**Worked example: band gap, volume per atom and Poisson's ratio of crystals that contain tin**

For 6 crystals that contain tin, the band gap, volume per atom and Poisson's ratio are given in the following table. The values were obtained from calculations with r2SCAN+D3(BJ) in GPAW. It should be kept in mind that the mean atomic mass follows from the formula and is not a result of the calculations.

| crystal | band gap (eV) | mean atomic mass (u) | volume per atom (Å³) | Poisson's ratio |
|---|---|---|---|---|
| SnI4 (P-43m) | 1.285 | 125.26 | 46.71 | 0.220 |
| SnBr4 (P-43m) | 2.401 | 87.67 | 36.30 | 0.221 |
| SnCl4 (P-43m) | 3.431 | 52.10 | 29.65 | 0.223 |
| Mg2Sn (antifluorite) | 0.256 | 55.77 | 25.23 | 0.201 |
| NaSnP (P6_3mc) | 0.860 | 57.56 | 24.89 | 0.232 |
| HfSnS4 (P3m1) | 1.488 | 70.91 | 22.76 | 0.241 |

As a rule, crystals with a higher Poisson's ratio are seen to have a smaller volume per atom, although there are exceptions. Not all crystals follow the trend, as SnBr4 and Mg2Sn show. The Poisson's ratio is higher for SnBr4 (0.221 versus 0.201), but the volume per atom of SnBr4, 36.30 Å³, is larger than that of Mg2Sn, 25.23 Å³.